# Table of maximum gap near the Fermi level and maximum atomic spin moment for antimony-doped crystals

Here are 9 antimony-doped crystals. For each one we give the maximum gap near the Fermi level and maximum atomic spin moment, calculated with LAK in VASP. The crystal structures were relaxed beforehand with a different method, r2SCAN.

| crystal | crystal structure | defect | max. gap near the Fermi level (eV) | max. spin moment of an atom (μB) |
|---|---|---|---|---|
| SiS2 | I-42d | Sb-doped, cell of 24 atoms | 1.313 | 0.13 |
| SnS2 | I-42d | Sb-doped, cell of 30 atoms | 1.300 | 0.14 |
| Ge2SiN4 | I-42d | Sb-doped, cell of 28 atoms | 1.551 | 0.20 |
| Si2GeN4 | Pm | Sb-doped, cell of 28 atoms | 1.803 | 0.22 |
| MgSiO3 | C2/c | Sb-doped, cell of 60 atoms | 2.465 | 0.23 |
| Cd2TeSe | R3m | Sb-doped, cell of 28 atoms | 0.412 | 0.24 |
| Mg4Si2GeSnN8 | P1 | Sb-doped, cell of 32 atoms | 2.185 | 0.25 |
| Zr2HfTiO8 | I-4 | Sb-doped, cell of 48 atoms | 2.651 | 0.25 |
| BaTiB2O6 | R-3 | Sb-doped, cell of 40 atoms | 2.503 | 0.29 |

The largest maximum gap near the Fermi level belongs to Sb-doped Zr2HfTiO8 (2.651 eV). The smallest maximum gap near the Fermi level belongs to Sb-doped Cd2TeSe (0.412 eV). In most cases a larger maximum gap near the Fermi level goes with a larger maximum atomic spin moment. The tendency does not always hold. For Sb-doped Ge2SiN4 the maximum gap near the Fermi level is 1.551 eV, for Sb-doped Cd2TeSe it is 0.412 eV. The maximum atomic spin moment of Sb-doped Ge2SiN4 is 0.20 μB, which is smaller than the 0.24 μB of Sb-doped Cd2TeSe.